## Formation energy and lattice parameter c of crystals of space group R-3m that contain carbon

The formation energy and lattice parameter c reported here for 10 crystals of space group R-3m that contain carbon are calculated values. I obtained them with r2SCAN, as implemented in GPAW, and list them in the table.

| crystal | formation energy (eV/atom) | c (Å) |
|---|---|---|
| K2CaC2O6 | -2.1841 | 17.9966 |
| K2SrC2O6 | -2.1626 | 19.0471 |
| K2MgC2O6 | -2.0726 | 17.1434 |
| CaCN2 | -1.0396 | 14.8065 |
| HfTiC2 | -1.0343 | 15.5403 |
| SrCN2 | -1.0004 | 15.1043 |
| Hf8C5 | -0.9055 | 15.9939 |
| SrAs2C | 0.0563 | 18.4805 |
| Ga4C | 0.2576 | 17.1979 |
| SnC | 0.7766 | 18.2416 |

I see no systematic connection between the lattice parameter c and the formation energy in these data. In this set, the lattice parameter c is largest for K2SrC2O6 and smallest for CaCN2, at 19.0471 Å and 14.8065 Å respectively. The lattice parameter c increases steadily along the series K2MgC2O6 17.1434 Å, K2CaC2O6 17.9966 Å, K2SrC2O6 19.0471 Å, in which a single element moves down its group.